Results for crystals that contain tellurium: elastic constant C44, elastic constant C33 and Debye temperature

I used MACE with MACE-MPA-0+D3(BJ) to calculate the elastic constant C44, elastic constant C33 and Debye temperature for 8 crystals that contain tellurium. The table gives the values I obtained. Whether all of these crystals can be made is not something calculations of this kind can show, and some are known only on paper.

```
crystal             C44 (GPa)  C33 (GPa)  elastic Debye temperature (K)
CdAg2SiTe4 (I-42m)         15         51                          144.6
Cu2HgSiTe4 (I-42m)         25         68                          187.9
Mg3Zn2CdTe6 (P3m1)         11         76                          182.2
BiPTe2 (P3m1)              19         53                          153.9
ZrSiTe (P4/nmm)            81        117                          406.0
Li2SnTeO6 (R3)             99        248                          587.0
BiAsTe2 (P3m1)             20         58                          157.6
Mg2ZnTe2S (P3m1)            9         84                          187.1
```

Of all the crystals in the table, Li2SnTeO6 has the highest Debye temperature (587.0 K) and CdAg2SiTe4 the lowest (144.6 K). Crystals with a higher Debye temperature mostly have a higher elastic constant C33 as well, though this is a tendency and not a strict rule. For Cu2HgSiTe4 and Mg3Zn2CdTe6, the relation is reversed. The Debye temperature of Cu2HgSiTe4 is higher (187.9 K against 182.2 K), but its elastic constant C33 is lower (68 GPa against 76 GPa).